## Calculated mean nearest-neighbour distance and surface energy of films with (100) faces

In the table, 17 films with (100) faces are listed together with their mean nearest-neighbour distance and surface energy, obtained from EAM calculations performed in LAMMPS.

```
crystal        crystal structure    film  mean nearest-neighbour distance (Å)  surface energy (J/m²)
Ta2Ni3(100)               P4/nmm   9.4 Å                                 2.51                   2.18
Ta8W(100)                 I4/mmm   4.9 Å                                 2.78                   2.35
TaWMo(100)                  Fmm2   7.9 Å                                 2.73                   2.62
Co4NiPt2(100)               C2/m   8.5 Å                                 2.50                   2.43
TiW2(100)                   C2/m   3.9 Å                                 2.64                   2.31
NiCu5(100)                  C2/m  12.2 Å                                 2.53                   1.46
TaW(100)                    C2/m   6.4 Å                                 2.76                   2.66
FeNi(100)                 P4/nmm   6.1 Å                                 2.41                   1.97
TiAl2(100)                  Cmmm   3.9 Å                                 2.80                   1.17
NiCu6(100)                  C2/m   4.1 Å                                 2.49                   2.29
FeNi2Pd(100)              I4/mmm   7.3 Å                                 2.53                   1.70
FeCo(100)                   Cmmm   4.2 Å                                 2.43                   2.01
Fe2PdPt(100)              I4/mmm   3.8 Å                                 2.55                   2.19
Al2CoNi(100)              I4/mmm   8.1 Å                                 2.44                   2.37
WMo5(100)                   C2/m  11.5 Å                                 2.68                   2.55
Au5Pt(100)                  C2/m  14.2 Å                                 2.81                   0.33
AlAg8(100)                I4/mmm  12.8 Å                                 2.84                   1.09
```

For the crystals listed here, the surface energy and the mean nearest-neighbour distance appear to be unrelated. The smallest mean nearest-neighbour distance was calculated for FeNi(100), 2.41 Å, whereas AlAg8(100) reaches the largest mean nearest-neighbour distance in the set, 2.84 Å.